Table of band gaps for crystals that contain oxygen

Here the calculated band gaps are shown for 11 crystals that contain oxygen. The values come from optB88-vdW calculations carried out in VASP. The crystal structures used here were relaxed beforehand with r2SCAN. Unlike the other columns, the mean atomic mass needs no calculation, since it is fixed by the formula alone.

| crystal | structure | band gap (eV) | mean atomic mass (u) |
|---|---|---|---|
| GaBO3 | R-3c | 4.35 | 26 |
| ScTaO4 | P2/c | 4.15 | 48 |
| LaHfNO2 | I2_12_12_1 | 2.49 | 73 |
| TaNb2VO10 | Amm2 | 1.86 | 41 |
| SiSn3O8 | C2/m | 1.51 | 43 |
| Mg2VO3 | Immm | 1.33 | 25 |
| Cr3MoO12 | P4mm | 0.00 | 28 |
| Mg2NbO3 | Immm | 0.00 | 32 |
| TiVO4 | P2_12_12_1 | 0.00 | 27 |
| Hf3VO8 | P-4m2 | 0.00 | 60 |
| Ca2RuO4 | Cmce | 0.00 | 35 |

In this table, the mean atomic mass and the band gap show no clear relation to each other.